Calculated band gap and mean nearest-neighbour distance for films that contain antimony

Calculations with PBEsol in VASP give the band gap and mean nearest-neighbour distance shown here. The set holds 10 films that contain antimony.

```json
[
  {"crystal": "SbO2(001)", "crystal structure": "C2/c", "film": "9.1 Å", "band gap (eV)": 0.000, "mean nearest-neighbour distance (Å)": 1.98},
  {"crystal": "TiSb2(101)", "crystal structure": "I4/mcm", "film": "8.7 Å", "band gap (eV)": 0.000, "mean nearest-neighbour distance (Å)": 2.78},
  {"crystal": "PdPtBiSb(11-20)", "crystal structure": "P3m1", "film": "8.4 Å", "band gap (eV)": 0.000, "mean nearest-neighbour distance (Å)": 2.66},
  {"crystal": "Lu2Pt2BiSb(11-20)", "crystal structure": "R3m", "film": "4.6 Å", "band gap (eV)": 0.000, "mean nearest-neighbour distance (Å)": 2.66},
  {"crystal": "KNi2Sb2P2(100)", "crystal structure": "Immm", "film": "6.3 Å", "band gap (eV)": 0.000, "mean nearest-neighbour distance (Å)": 2.39},
  {"crystal": "Ga4Au3Sb2(111)", "crystal structure": "–", "film": "10 Å, Sb at the surface", "band gap (eV)": 0.000, "mean nearest-neighbour distance (Å)": 2.64},
  {"crystal": "KCdSb(100)", "crystal structure": "P4/nmm", "film": "11.9 Å", "band gap (eV)": 0.154, "mean nearest-neighbour distance (Å)": 3.08},
  {"crystal": "Al4GaSb5(010)", "crystal structure": "Imm2", "film": "10.9 Å", "band gap (eV)": 0.430, "mean nearest-neighbour distance (Å)": 2.65},
  {"crystal": "AgSbTe2(11-20)", "crystal structure": "R-3m", "film": "4.3 Å", "band gap (eV)": 0.643, "mean nearest-neighbour distance (Å)": 2.70},
  {"crystal": "Sb2TeSeS(010)", "crystal structure": "P2_1/m", "film": "4.1 Å", "band gap (eV)": 1.625, "mean nearest-neighbour distance (Å)": 2.55}
]
```

At the top of the range is KCdSb(100), with the largest mean nearest-neighbour distance: 3.08 Å. At the bottom is SbO2(001), with 1.98 Å. Knowing the band gap of a crystal here does not help predict its mean nearest-neighbour distance.